### The band gaps of crystals that contain tin

For 11 crystals that contain tin, we collect here the band gaps as calculated with PBEsol using Quantum ESPRESSO 7.5. Unlike the other columns, the mean atomic mass comes from the formula alone rather than from the calculations.

```
crystal        structure  mean atomic mass (u)  band gap (eV)
ZrSi4GeSn2O16       Fmmm                 32.07            2.4
Ba3HfSnO7           I4mm                 68.43            2.9
Cu3Ag3Sn2             Pm                 93.96            0.0
HfSi2SnC2           P3m1                 62.90            0.0
Sn3Se2S2             P-1                 82.60            0.0
Ni2Cu3Pd4Sn3        P3m1                 90.82            0.0
SnPb                Pmma                162.95            0.0
SrTi2SnO6           Amm2                 39.81            1.7
Mg4ZrSnO8           P2/m                 31.08            3.5
In4Si2GeSnO14         Cm                 42.31            2.2
ZnSnPbCl6           P312                 67.11            1.5
```

There is a general trend for the band gap to be smaller where the mean atomic mass is higher. Still, there are departures from the trend, such as Ba3HfSnO7 and SrTi2SnO6. Here Ba3HfSnO7 has the higher mean atomic mass, at 68.43 u against 39.81 u, while its band gap is larger, at 2.9 eV against 1.7 eV. On average, the band gap comes to 2.5 eV for the 5 crystals that contain oxygen and to 0.2 eV for the others.

Band gaps calculated with PBEsol are usually smaller than measured ones.